This table gives band gaps for 16 crystals that contain arsenic. The values are not measured. They were calculated with PW91, using ABINIT. The crystal structures were relaxed beforehand with a different method, PBE. Unlike the other columns, the mean atomic mass is fixed by the formula and needs no calculation.

| crystal | structure | mean atomic mass (u) | band gap (eV) |
|---|---|---|---|
| GaSbAs2 | P-4m2 | 85.3 | 0.0 |
| GaInAs2 | P-4m2 | 83.6 | 0.0 |
| Ga3In2As5 | R3m | 81.3 | 0.0 |
| InHgAsS3 | Cc | 81.1 | 0.9 |
| AgHgAsS3 | Cc | 79.9 | 1.2 |
| Ru2AsP | Pmc2_1 | 77.0 | 0.0 |
| Al3GaSb2AsP | Pm | 62.5 | 0.3 |
| Al3GaSbAs2P | Amm2 | 56.7 | 0.6 |
| NbPbAsO6 | P312 | 52.3 | 1.3 |
| Al3GaAs3P | Amm2 | 50.8 | 1.2 |
| B4SbAs3 | P-43m | 48.7 | 1.0 |
| BaNbAsO6 | P312 | 44.6 | 2.0 |
| Al2AsP | R3m | 40.0 | 1.4 |
| SrNbAsO6 | P312 | 39.0 | 2.3 |
| NbGeAsO6 | P312 | 37.4 | 0.9 |
| CaNbAsO6 | P312 | 33.8 | 2.3 |

In general, the band gap is smaller where the mean atomic mass is higher, although there are exceptions. The tendency does not hold for NbPbAsO6 and NbGeAsO6. For NbPbAsO6, the mean atomic mass is 52.3 u and the band gap is 1.3 eV. For NbGeAsO6, they are 37.4 u and 0.9 eV. So NbPbAsO6 has the higher mean atomic mass but the larger band gap. A further exception is AgHgAsS3 compared with Al3GaSbAs2P. The mean atomic mass of AgHgAsS3 is higher (79.9 u versus 56.7 u), while its band gap is larger (1.2 eV versus 0.6 eV).